### Ionisation energy and band gap in films that contain aluminium

Here we compare ionisation energy and band gap for 20 films that contain aluminium. The values come from calculations with PBE+D3(BJ), run in SIESTA. The geometry was not relaxed here. That step used PBE beforehand.

| crystal | crystal structure | film | ionisation energy (eV) | band gap (eV) |
|---|---|---|---|---|
| GaAlSb2(010) | Pmc2_1 | 15.2 Å | 4.5 | 0.7 |
| Al2Ga3Sb5(100) | I-4m2 | 8.8 Å | 4.5 | 0.7 |
| Al4C3(11-20) | R-3m | 8.4 Å | 4.6 | 0.9 |
| AlGa2Sb2As(010) | Imm2 | 4.3 Å | 4.8 | 1.2 |
| AlGaCu2O4(11-20) | P-3m1 | 4.4 Å | 4.8 | 0.9 |
| Ga3AlAs4(010) | Cm | 10.2 Å | 4.9 | 0.9 |
| Al2Ga3As5(11-20) | R3m | 8.1 Å | 5.0 | 1.1 |
| AlIn4As3P2(11-20) | R3m | 8.5 Å | 5.0 | 1.3 |
| Al2Ga3As4P(11-20) | R3m | 8.1 Å | 5.1 | 1.2 |
| Al3Ga2As5(100) | I-4m2 | 8.1 Å | 5.1 | 1.2 |
| AlGa2As2P(11-20) | P3m1 | 6.0 Å | 5.2 | 0.4 |
| Al2GaAsP2(010) | Imm2 | 11.8 Å | 5.2 | 1.1 |
| Al3GaAs3P(11-20) | R3m | 8.0 Å | 5.2 | 1.2 |
| AlGa2B2P5(11-20) | R3m | 7.2 Å | 5.3 | 1.0 |
| InAlN2(100) | Pna2_1 | 5.8 Å | 5.3 | 1.3 |
| Al4InAs2P3(11-20) | R3m | 8.0 Å | 5.3 | 1.3 |
| Al3BP4(010) | Cm | 9.3 Å | 5.4 | 1.5 |
| Al4SbAsP2(010) | Cm | 4.1 Å | 5.5 | 2.0 |
| AlN(10-10) | wurtzite | 13.5 Å | 5.6 | 2.7 |
| AlGaPN(11-20) | R3m | 3.5 Å | 5.7 | 2.5 |

Split the table in two. The 3 crystals that contain nitrogen average 5.5 eV in ionisation energy, the others 5.0 eV. Crystals with a larger band gap mostly have a higher ionisation energy as well. The trend is not strict. Take AlGa2Sb2As(010) and AlGa2As2P(11-20). AlGa2Sb2As(010) has the larger band gap, 1.2 eV against 0.4 eV. But its ionisation energy is lower, 4.8 eV against 5.2 eV.